## A table of crystals of space group Cc with their Young's modulus and transverse speed of sound

In the table, 18 crystals of space group Cc appear with their Young's modulus and transverse speed of sound. Each value was calculated with PET-OMat-S in UPET.

| crystal | Young's modulus (GPa) | transverse speed of sound (km/s) |
|---|---|---|
| Ni2BC | 122.1 | 2.55 |
| HfGe2N4 | 222.9 | 3.47 |
| Cs5KZnSe4 | 18.8 | 1.35 |
| Pd3PtSi3Ge | 148.1 | 2.49 |
| NbSnBi | 121.2 | 2.21 |
| AlInBSb3 | 74.6 | 2.38 |
| YZnSiN3 | 179.2 | 3.74 |
| MgMnZnN3 | 141.7 | 3.49 |
| ZnInSiN3 | 215.8 | 3.86 |
| RuWN2 | 219.1 | 2.59 |
| InCuSeS | 60.5 | 2.11 |
| LiPSe2 | 34.8 | 2.01 |
| InAgSeS | 41.2 | 1.72 |
| Si3GeC2 | 269.4 | 5.51 |
| TaNb3P4 | 276.5 | 3.82 |
| Ge2SiN4 | 293.0 | 4.84 |
| TiMoN2 | 394.0 | 4.69 |
| Na3BSe2S | 23.4 | 1.87 |

In this set, the transverse speed of sound ranged from 1.35 km/s for Cs5KZnSe4 to 5.51 km/s for Si3GeC2. On the whole, the transverse speed of sound was higher where the Young's modulus was higher. For HfGe2N4 compared with YZnSiN3, the tendency was reversed. The Young's modulus was 222.9 GPa against 179.2 GPa, while the transverse speed of sound was 3.47 km/s against 3.74 km/s, so HfGe2N4 had the higher Young's modulus and still the lower transverse speed of sound. We also recorded an exception for RuWN2 against MgMnZnN3. With Young's modulus values of 219.1 GPa and 141.7 GPa, RuWN2 was the one with the higher Young's modulus, but its transverse speed of sound (2.59 km/s) was lower than that of MgMnZnN3 (3.49 km/s).